In the following table, 13 crystals of space group R-3m are compared by their density, mean nearest-neighbour distance and formation energy, as calculated with PBEsol in VASP. The chemical formula fixes the mean atomic mass, so this quantity requires no calculation.

| crystal | density (g/cm³) | mean nearest-neighbour distance (Å) | formation energy (eV/atom) | mean atomic mass (u) |
|---|---|---|---|---|
| Zr4HfN5 | 8.70 | 2.26 | −1.977 | 61.34 |
| Au4C3 | 13.86 | 2.09 | 1.615 | 117.70 |
| Mg4CdTe4Se | 5.32 | 2.91 | −0.770 | 79.90 |
| InBiTe2 | 7.47 | 3.17 | −0.235 | 144.75 |
| FeO | 6.46 | 2.11 | −0.941 | 35.92 |
| Li4NCl | 1.73 | 2.07 | −0.925 | 12.87 |
| AlMoN2 | 6.97 | 2.04 | −0.930 | 37.74 |
| CuAgBr2 | 6.73 | 2.69 | −0.282 | 82.81 |
| Ni4CuAgSn2 | 9.91 | 2.53 | −0.136 | 80.45 |
| Ca2PI | 3.45 | 2.95 | −1.509 | 59.51 |
| Li4AlCu2Ag | 4.45 | 2.55 | −0.038 | 36.21 |
| Sc2GeTe | 5.36 | 2.77 | −1.068 | 72.54 |
| Li4Mn3NiO8 | 4.78 | 1.98 | −1.815 | 23.70 |

Across the table, the mean atomic mass is usually higher where the density is higher. The tendency does not hold for AlMoN2 and Mg4CdTe4Se: AlMoN2 has the higher density of the two, 6.97 g/cm³ against 5.32 g/cm³, but its mean atomic mass, 37.74 u, is lower than that of Mg4CdTe4Se, 79.90 u. Although its atoms are heavier, Mg4CdTe4Se is the less dense of the two, because they take up more room: 24.95 Å³ per atom against 8.99 Å³ for AlMoN2. Taken as a group, the 3 crystals that contain lithium average 3.65 g/cm³ in density. The others average 7.42 g/cm³.